# Calculated volumes per atom of crystals of space group P-6

The values below are volumes per atom of 10 crystals of space group P-6, computed with PBEsol as implemented in VASP 6.6.1. The mean atomic mass requires no calculation beyond the formula itself.

| crystal | mean atomic mass (u) | volume per atom (Å³) |
|---|---|---|
| Hf2Ti3CrN6 | 53 | 10.76 |
| TaNbVC3 | 60 | 10.91 |
| Ni6Si2Ge | 53 | 11.03 |
| Lu2Ni12P7 | 61 | 11.82 |
| ZrNbN2 | 53 | 11.93 |
| ZrTaN2 | 75 | 12.12 |
| Co3Mo3SiGe2 | 71 | 12.85 |
| Pd6Si2Ge | 85 | 14.17 |
| Pt6Si2Ge | 144 | 14.63 |
| Pt6SiGe2 | 149 | 14.96 |

Of all entries, Pt6SiGe2 has the largest volume per atom, 14.96 Å³, and Hf2Ti3CrN6 the smallest, 10.76 Å³. As a tendency, the volume per atom grows with the mean atomic mass across these crystals. Against this tendency, TaNbVC3 combines a higher mean atomic mass than ZrNbN2 (60 u against 53 u) with a volume per atom that is smaller (10.91 Å³ against 11.93 Å³).